**A comparison of band gaps across crystals of space group R-3m that contain sulfur**

This table collects calculated band gaps for 8 crystals of space group R-3m that contain sulfur. The calculations were carried out in Quantum ESPRESSO 7.5 with RPBE. The geometries come from an earlier relaxation with PBEsol. The mean atomic mass is fixed by the formula, so it is not one of the calculated results.

| crystal | band gap (eV) | mean atomic mass (u) |
|---|---|---|
| LiScS2 | 1.50 | 29.00 |
| LiTiS2 | 0.00 | 29.73 |
| NaVS2 | 0.00 | 34.51 |
| LiGaS2 | 1.36 | 35.20 |
| LiYS2 | 1.94 | 39.99 |
| MnS | 0.60 | 43.50 |
| In2Co3S2 | 0.00 | 67.22 |
| LiBiS2 | 1.48 | 70.01 |

LiScS2 and LiBiS2 have almost the same band gap (1.50 eV and 1.48 eV), but their mean atomic mass differs clearly, at 29.00 u and 70.01 u. Knowing the band gap of a crystal in this table does not say much about its mean atomic mass. The 5 crystals that contain lithium have a mean band gap of 1.26 eV, whereas the others have a mean of 0.20 eV.